### Computed elastic constant C13 and elastic constant C12 for a set of crystals of four elements

For 10 crystals of four elements I computed the elastic constant C13 and elastic constant C12 with PET-OMAD-S in UPET. The table gives the results.

```
crystal     structure  C13 (GPa)  C12 (GPa)
Cs2ScCuBr6     P4/mmm         12      17.50
Mg2GaAgTe4      I-42m         32      32.76
ZnAg2GeTe4        I-4         40      40.30
Pb4Te2SeS         R3m          3      40.31
Zn3CdSe2S2       P3m1         41      48.35
CdSiSbP           R3m         47      74.88
HfSiGeC          P3m1         44     125.71
HfTa2CN2         P3m1        218     151.95
Zr2Nb2VN5         R3m        202     171.36
Ta4VWC6          P3m1        235     186.96
```

The elastic constant C12 and the elastic constant C13 tend to go together: a higher elastic constant C12 mostly comes with a higher elastic constant C13. Compared with Mg2GaAgTe4, Pb4Te2SeS has a higher elastic constant C12 (40.31 GPa against 32.76 GPa) and still an elastic constant C13 that is lower (3 GPa against 32 GPa). Split by whether they contain carbon, the crystals give mean elastic constants C13 of 166 GPa (the 3 that do) and 54 GPa (the rest).